## Table of point defects in crystals that contain gallium with their computed outward shift of the neighbours, maximum shift of a host atom and defect formation energy

For 17 point defects in crystals that contain gallium we calculated the outward shift of the neighbours, maximum shift of a host atom and defect formation energy with PET-OMat-S in UPET, and the table collects the results.

| crystal | crystal structure | defect | mean outward shift of neighbours (Å) | max. shift of a host atom (Å) | defect formation energy (eV) |
|---|---|---|---|---|---|
| GaCuS2 | P3m1 | S vacancy (next to 3 Cu and 1 Ga), −4.5% biaxial strain in the (0001) plane, cell of 35 atoms | -0.695 | 0.831 | 0.442 |
| GaInSb2 | P-4m2 | In vacancy, cell of 31 atoms | -0.413 | 0.437 | 1.871 |
| Al2GaAs3 | Cm | As vacancy (site 3 of 6), cell of 35 atoms | -0.177 | 0.285 | 3.370 |
| Al3Ga2In3N8 | P3m1 | Ga-on-In antisite (site 1 of 3), cell of 48 atoms | -0.159 | 0.181 | -1.550 |
| AlGaInP3 | P3m1 | Ga-on-In antisite (site 2 of 2), cell of 36 atoms | -0.139 | 0.163 | -0.545 |
| GaAlP2 | P3m1 | Al vacancy (site 1 of 3), cell of 35 atoms | -0.083 | 0.169 | 4.764 |
| GaInAsP | P3m1 | Ga-on-As antisite (next to 3 Ga and 1 In), cell of 32 atoms | 0.005 | 0.035 | 1.762 |
| MgSc2Ga2 | P4/mbm | Mg-on-Sc antisite, cell of 30 atoms | 0.012 | 0.039 | 1.029 |
| Ga2SbP | P-4m2 | P-on-Ga antisite, cell of 32 atoms | 0.016 | 0.199 | 1.734 |
| GaAlN2 | R3m | Ga-on-Al antisite, cell of 28 atoms | 0.056 | 0.057 | 1.839 |
| AlGaPN | R3m | Ga-on-P antisite, cell of 28 atoms | 0.096 | 0.239 | 2.272 |
| Ga2SbAs | P-4m2 | As-on-Ga antisite, cell of 32 atoms | 0.106 | 0.186 | 1.394 |
| Zn2Al3GaO8 | R-3m | Zn-on-Al antisite, cell of 28 atoms | 0.110 | 0.121 | 5.709 |
| GaIn3P4 | P-43m | In-on-Ga antisite, cell of 32 atoms | 0.147 | 0.147 | 0.289 |
| GaIn3N4 | Pm | In-on-Ga antisite (site 2 of 2), cell of 32 atoms | 0.152 | 0.155 | 0.932 |
| Ga2CS | R3m | Ga vacancy (4-fold site), cell of 27 atoms | 0.382 | 0.382 | 3.017 |
| Ga2AsN | P3m1 | Ga vacancy (3-fold site), cell of 35 atoms | 0.499 | 0.500 | 1.184 |

Of all the crystals here, the Zn-on-Al antisite in Zn2Al3GaO8 has the highest defect formation energy, at 5.709 eV, and the Ga-on-In antisite in Al3Ga2In3N8 has the lowest, at -1.550 eV. Sorting by defect formation energy tells you little about the outward shift of the neighbours. The two don't follow each other in any obvious way in this set. The 6 crystals that contain indium have a mean defect formation energy of 0.460 eV. For the rest, the mean is 2.432 eV.

Each defect is neutral, and its energy is given for atoms exchanged with the pure elements.